This table holds the density, mean nearest-neighbour distance and formation energy of 8 crystals of three elements, calculated with PBEsol in the unnamed code. The mean atomic mass in the table is not a calculated result. It follows from the formula.

| crystal | structure | density (g/cm³) | mean nearest-neighbour distance (Å) | formation energy (eV/atom) | mean atomic mass (u) |
|---|---|---|---|---|---|
| Si9SnC2 | Cm | 3.330 | 2.10 | 0.348 | 33 |
| Ga4SiSn3 | I-42m | 6.516 | 2.64 | 0.082 | 83 |
| Ga2AsN | P3m1 | 5.719 | 2.11 | −0.112 | 57 |
| Mn3BN3 | P4/mmm | 6.181 | 1.76 | −0.164 | 31 |
| Cu2GeS3 | Cm | 4.510 | 2.24 | −0.298 | 49 |
| CoNiSi4 | R-3m | 5.034 | 2.29 | −0.556 | 38 |
| Mg6TeS5 | C2 | 2.493 | 2.47 | −1.301 | 36 |
| Zr2TiO6 | P-3m1 | 5.869 | 2.11 | −3.258 | 36 |

On the whole, the mean atomic mass is higher where the mean nearest-neighbour distance is larger. Mg6TeS5 and Ga2AsN go against this. Mg6TeS5 has the larger mean nearest-neighbour distance of the two, 2.47 Å compared with 2.11 Å, but its mean atomic mass, 36 u, is lower than the 57 u of Ga2AsN.